Computed density and volume per atom across crystals of three elements

We calculated the density and volume per atom for 7 crystals of three elements using SevenNet-0 in SevenNet, and the results are gathered in the table. Unlike the other columns, the mean atomic mass comes from the formula alone and needs no calculation.

| crystal | structure | density (g/cm³) | volume per atom (Å³) | mean atomic mass (u) |
|---|---|---|---|---|
| Al5GaSb6 | P3m1 | 4.3 | 30.2 | 77.9 |
| FeNi2Ir | Heusler | 12.8 | 11.8 | 91.4 |
| TaNb2Ru9 | P-3m1 | 11.8 | 14.9 | 106.4 |
| InCuO | Aem2 | 6.3 | 17.2 | 64.8 |
| LuSbAs | C2 | 8.5 | 24.3 | 123.9 |
| Cd2AsI | P3m1 | 4.9 | 36.3 | 106.7 |
| LuTaO4 | P2/c | 9.2 | 12.6 | 70.0 |

Looking down the table, you will see that a lower density mostly comes with a larger volume per atom, although not in every case. There are exceptions, TaNb2Ru9 among them. Its volume per atom (14.9 Å³) is larger than that of LuTaO4 (12.6 Å³), while its density (11.8 g/cm³) is higher than that of LuTaO4 (9.2 g/cm³). TaNb2Ru9 is the denser of the two even though its volume per atom is larger than that of LuTaO4. The reason is that its atoms are heavier on average, 106.4 u against 70.0 u, and density is mean atomic mass divided by volume per atom.